# Computed mean nearest-neighbour distance and surface energy across films with (11-20) faces

Below are 11 films with (11-20) faces. For each, the table gives mean nearest-neighbour distance and surface energy, calculated with PET-MAD-S 1.6 in UPET 0.3.1.

```
crystal	crystal structure	film	mean nearest-neighbour distance (Å)	surface energy (J/m²)
LuMg(11-20)	WC type	4.9 Å	3.1867	1.004
Al6Ag(11-20)	R-3	11.3 Å	2.7568	1.094
Ti(11-20)	P6/mmm	9.1 Å	2.6596	2.296
CuAuSn2(11-20)	P-3m1	8.6 Å	2.6514	0.854
AlGa2Sb3(11-20)	P3m1	6.6 Å	2.6425	0.620
Mg2AsCl(11-20)	R3m	4.4 Å	2.4440	0.340
NbN(11-20)	WC type	10.4 Å	2.1700	3.303
TaC(11-20)	WC type	9.1 Å	2.1477	2.779
WN(11-20)	WC type	8.6 Å	2.1195	1.884
AlGaPN(11-20)	P3m1	7.0 Å	1.9660	0.458
WMoN(11-20)	R3m	4.3 Å	1.9566	3.176
```

Surface energy and mean nearest-neighbour distance do not follow each other in any clear way in this set. Split the table in two. The 3 crystals that contain aluminium average 0.724 J/m² in surface energy, the others 1.954 J/m².